# Table of bulk modulus, elastic constant C44, transverse speed of sound and Young's modulus for crystals that contain zirconium

Here we report calculated bulk modulus, elastic constant C44, transverse speed of sound and Young's modulus for 12 crystals that contain zirconium. All values come from PBEsol calculations run in VASP 6.6.1.

| crystal | structure | bulk modulus (GPa) | C44 (GPa) | transverse speed of sound (km/s) | Young's modulus (GPa) |
|---|---|---|---|---|---|
| Zr3Pd5 | P4/mmm | 167.0 | 52 | 2.3 | 135 |
| ZrGaAu | half-Heusler | 130.8 | 66 | 2.3 | 139 |
| ZrTiS2 | P4mm | 123.1 | 37 | 3.3 | 147 |
| Zr2HfPb3O9 | P3m1 | 135.5 | 48 | 2.6 | 153 |
| Zr5SiN8 | F-43m | 222.9 | 83 | 4.0 | 234 |
| ZrS | WC type | 154.0 | 145 | 4.0 | 235 |
| ZrHfO4 | R-3m | 263.2 | 178 | 3.7 | 304 |
| YZrN2 | R-3m | 219.4 | 170 | 4.9 | 383 |
| Zr3HfN4 | Pm-3m | 274.8 | 122 | 4.3 | 412 |
| ZrVN2 | R-3m | 289.2 | 209 | 4.9 | 416 |
| Zr2HfCN2 | P-3m1 | 258.4 | 198 | 4.4 | 429 |
| ZrV3C4 | Pm-3m | 284.6 | 172 | 5.6 | 475 |

On the whole, the bulk modulus rises with the Young's modulus. Compare ZrTiS2 and Zr3Pd5. ZrTiS2 has the higher Young's modulus, 147 GPa against 135 GPa, yet the bulk modulus of ZrTiS2, at 123.1 GPa, is lower than the 167.0 GPa of Zr3Pd5.